# Table of refractive index and volume per atom for crystals that contain cadmium

The following table gives calculated refractive index and volume per atom for 6 crystals that contain cadmium. The calculations used r2SCAN as implemented in the unnamed plane-wave code.

| crystal | long-wavelength refractive index | volume per atom (Å³) |
|---|---|---|
| Mg2Cd2Te3S (Cm) | 2.42 | 31.4 |
| CdTiO3 (R-3) | 2.28 | 11.8 |
| BeCd2Te3 (Imm2) | 2.72 | 30.5 |
| MgCdS2 (Cm) | 2.12 | 24.0 |
| GaCd2AgS4 (I-42m) | 2.41 | 23.4 |
| CdF2 (P4_2/mnm) | 1.56 | 15.3 |

The volume per atom is largest for Mg2Cd2Te3S, with 31.4 Å³, and smallest for CdTiO3, with 11.8 Å³. The volume per atom and the refractive index tend to rise together in this table. Mg2Cd2Te3S has a larger volume per atom than BeCd2Te3 (31.4 Å³ against 30.5 Å³), yet its refractive index is lower, at 2.42 against 2.72. A mean volume per atom of 26.3 Å³ applies to the 3 crystals that contain sulfur, while the rest average 19.2 Å³.